## Density of states near the Fermi level and Fermi velocity across crystals that contain cobalt

The rows hold 9 crystals that contain cobalt. Their density of states near the Fermi level and Fermi velocity are calculated values, obtained with AM05 in Elk 10.4.9. PBEsol was used for the relaxation that preceded these calculations. Mean atomic masses follow from the formulas. They are not results of the calculations.

```
crystal     structure  DOS within 0.2 eV of the Fermi level (states/eV per atom)  mean atomic mass (u)  mean Fermi velocity (×10⁵ m/s)
CoCu          WC type                                                       1.09                  61.2                           2.977
AlCoCu   half-Heusler                                                       0.84                  49.8                           3.040
TaCo2Rh        P4/mmm                                                       0.85                 100.4                           3.056
Fe2CoNi        P4/mmm                                                       1.07                  57.3                           3.101
CoCu        CsCl type                                                       0.84                  61.2                           3.219
CoCu             R-3m                                                       1.00                  61.2                           3.409
FeCo        CsCl type                                                       0.73                  57.4                           3.786
Al2CoCu        P4/mmm                                                       0.48                  44.1                           4.397
CoSi2        fluorite                                                       0.34                  38.4                           7.552
```

The highest Fermi velocity belongs to CoSi2 (7.552 ×10⁵ m/s), and the lowest Fermi velocity to CoCu (WC type) (2.977 ×10⁵ m/s). Crystals with a higher density of states near the Fermi level tend to have a lower Fermi velocity. CoCu (R-3m) breaks the tendency. With 1.00 states/eV per atom, its density of states near the Fermi level is higher than the 0.84 states/eV per atom of AlCoCu. Its Fermi velocity of 3.409 ×10⁵ m/s is higher than the 3.040 ×10⁵ m/s of AlCoCu.